**Calculated band gap and maximum atomic spin moment for crystals that contain fluorine**

Here we list band gap and maximum atomic spin moment for 8 crystals that contain fluorine. The calculations used WC and were run in FLEUR MaX-R8.1. The structures used here come from an earlier relaxation with PBEsol. Note on mean atomic mass: it is derived from the formula alone.

| crystal | band gap (eV) | max. spin moment of an atom (μB) | mean atomic mass (u) |
|---|---|---|---|
| CuSnF6 (R-3) | 0.00 | 0.000 | 37.03 |
| TiF2 (fluorite) | 0.29 | 1.569 | 28.62 |
| NiF2 (rutile) | 0.62 | 1.705 | 32.23 |
| NiHgF3 (cubic perovskite) | 0.00 | 1.712 | 63.26 |
| KCoF3 (cubic perovskite) | 0.00 | 2.647 | 31.01 |
| LiMnF3 (cubic perovskite) | 0.87 | 4.250 | 23.77 |
| NaMnF3 (cubic perovskite) | 1.10 | 4.257 | 26.98 |
| CsMnF3 (cubic perovskite) | 2.99 | 4.293 | 48.97 |

NaMnF3 and CsMnF3 have nearly the same maximum atomic spin moment (4.257 μB and 4.293 μB). Their band gap differs clearly: 1.10 eV against 2.99 eV. As a rule of thumb, a larger maximum atomic spin moment comes with a larger band gap in this table. Some crystals do not follow it. Compare NiHgF3 and TiF2. NiHgF3 has the larger maximum atomic spin moment, 1.712 μB against 1.569 μB. But its band gap is smaller, 0.00 eV against 0.29 eV. Mean band gap: 1.65 eV for the 3 crystals that contain manganese, 0.18 eV for the others.